Using MACE 0.3.16 with MACE-MPA-0, the change in volume per atom and substitution energy were calculated for 10 tin-doped crystals that contain silicon. The table below shows what came out.

```
crystal    crystal structure                      defect  change in volume (%)  substitution energy (eV)
MgSiO3                   R-3  Sn-doped, cell of 70 atoms                   2.5                     5.943
WSi2                  I4/mmm  Sn-doped, cell of 48 atoms                   1.3                     5.660
ZnSiN2                Pna2_1  Sn-doped, cell of 32 atoms                   3.8                     3.986
CoSi                   P2_13  Sn-doped, cell of 32 atoms                   2.9                     2.459
AlCo2Si2               P-3m1  Sn-doped, cell of 45 atoms                   1.3                     2.083
TiNiSi                  Pnma  Sn-doped, cell of 24 atoms                   3.2                     1.832
CoNiSi2               Pmc2_1  Sn-doped, cell of 32 atoms                   2.5                     1.617
Zn2SiGeP4                I-4  Sn-doped, cell of 32 atoms                   2.5                     0.827
VCo2Si6                P-3m1  Sn-doped, cell of 36 atoms                   1.7                     0.376
Al7Si                 P4/mmm  Sn-doped, cell of 64 atoms                   1.5                     0.351
```

If we compare the substitution energy with the change in volume per atom, no clear pattern appears. Knowing one of them here does not tell us much about the other. The defects here are neutral, and their energies are given for atoms exchanged with the pure elements.